Maximum atomic spin moment, density of states near the Fermi level and degree of spin polarisation near the Fermi level computed for a set of crystals of space group C2/m

This table collects calculated maximum atomic spin moment, density of states near the Fermi level and degree of spin polarisation near the Fermi level for 11 crystals of space group C2/m, obtained with LDA in GPAW. The structures were not relaxed with the method used here but with PBEsol.

| crystal | max. spin moment of an atom (μB) | DOS within 0.2 eV of the Fermi level (states/eV per atom) | degree of spin polarisation (%) |
|---|---|---|---|
| SrZrFe4Ge4 | 1.75 | 0.68 | 2 |
| SrHfFe4Ge4 | 1.74 | 0.71 | 6 |
| Co3Ni2 | 1.62 | 1.01 | 67 |
| Co5Cu | 1.56 | 1.02 | 66 |
| Co3Pt2 | 1.71 | 1.04 | 54 |
| LiFeAgTe2 | 2.73 | 1.05 | 72 |
| SrScFe4Ge4 | 1.04 | 1.06 | 54 |
| NiAu | 0.31 | 1.22 | 53 |
| Co5Rh | 1.68 | 1.46 | 31 |
| Co2CuRu | 0.70 | 1.54 | 8 |
| Ni2PdPt | 0.79 | 1.57 | 65 |

The table shows no clear relation between the degree of spin polarisation near the Fermi level and the density of states near the Fermi level. The degree of spin polarisation near the Fermi level ranges from 2 % for SrZrFe4Ge4 to 72 % for LiFeAgTe2.

For the 3 crystals that contain germanium, the mean degree of spin polarisation near the Fermi level is 21 %, against 52 % for the rest. The degree of spin polarisation near the Fermi level is almost equal for Co5Cu and Ni2PdPt, at 66 % and 65 %. Their densities of states near the Fermi level differ clearly, at 1.02 states/eV per atom and 1.57 states/eV per atom.